Distance to the site's neighbours, change in volume per atom and density of states near the Fermi level of point defects in crystals that contain carbon

This entry collects distance to the site's neighbours, change in volume per atom and density of states near the Fermi level for 9 point defects in crystals that contain carbon. None of the values is measured: I calculated all of them in the unnamed code with r2SCAN.

```json
[
  {"crystal": "ZrHf2C2", "crystal structure": "R-3m", "defect": "B-doped, cell of 35 atoms", "mean distance to neighbours (Å)": 2.358, "change in volume (%)": 0.7, "DOS within 0.4 eV of the Fermi level (states/eV per atom)": 0.5},
  {"crystal": "Zr2CN", "crystal structure": "P4/mmm", "defect": "Cl-doped, cell of 32 atoms", "mean distance to neighbours (Å)": 2.542, "change in volume (%)": 2.7, "DOS within 0.4 eV of the Fermi level (states/eV per atom)": 0.3},
  {"crystal": "Si3Ge2C", "crystal structure": "Cm", "defect": "16.7% B", "mean distance to neighbours (Å)": 2.079, "change in volume (%)": 0.6, "DOS within 0.4 eV of the Fermi level (states/eV per atom)": 0.1},
  {"crystal": "NbSiC2", "crystal structure": "P3m1", "defect": "P-doped, cell of 32 atoms", "mean distance to neighbours (Å)": 2.209, "change in volume (%)": 3.1, "DOS within 0.4 eV of the Fermi level (states/eV per atom)": 0.3},
  {"crystal": "Si3Ge3Sn2C2", "crystal structure": "Cm", "defect": "N-doped, cell of 30 atoms", "mean distance to neighbours (Å)": 1.808, "change in volume (%)": 0.2, "DOS within 0.4 eV of the Fermi level (states/eV per atom)": 0.1},
  {"crystal": "TaNbC2", "crystal structure": "C2/m", "defect": "Cr-doped, cell of 32 atoms", "mean distance to neighbours (Å)": 2.196, "change in volume (%)": -0.8, "DOS within 0.4 eV of the Fermi level (states/eV per atom)": 0.3},
  {"crystal": "Si4GeC3", "crystal structure": "P-43m", "defect": "P-doped, cell of 64 atoms", "mean distance to neighbours (Å)": 1.969, "change in volume (%)": -0.3, "DOS within 0.4 eV of the Fermi level (states/eV per atom)": 0.1},
  {"crystal": "Zr5Sn2C3", "crystal structure": "R-3m", "defect": "B-doped, cell of 30 atoms", "mean distance to neighbours (Å)": 2.382, "change in volume (%)": 0.9, "DOS within 0.4 eV of the Fermi level (states/eV per atom)": 0.3},
  {"crystal": "Nb2AlC", "crystal structure": "P6_3/mmc", "defect": "Sn-doped, cell of 32 atoms", "mean distance to neighbours (Å)": 3.015, "change in volume (%)": 1.0, "DOS within 0.4 eV of the Fermi level (states/eV per atom)": 0.4}
]
```

Of the crystals listed, P-doped NbSiC2 has the largest change in volume per atom, 3.1 %, and Cr-doped TaNbC2 the smallest, -0.8 %. A larger distance to the site's neighbours mostly goes with a larger change in volume per atom in this table. Compare Cr-doped TaNbC2 and N-doped Si3Ge3Sn2C2. Although the distance to the site's neighbours of Cr-doped TaNbC2 (2.196 Å) is larger than that of N-doped Si3Ge3Sn2C2 (1.808 Å), the change in volume per atom of Cr-doped TaNbC2 (-0.8 %) is smaller than that of N-doped Si3Ge3Sn2C2 (0.2 %). I compared the 3 crystals that contain germanium with the remainder. Their mean change in volume per atom is 0.2 %, that of the others 1.3 %. With distances to the site's neighbours of 2.209 Å and 2.196 Å, P-doped NbSiC2 and Cr-doped TaNbC2 are almost alike in this respect. Their changes in volume per atom, 3.1 % and -0.8 %, are not.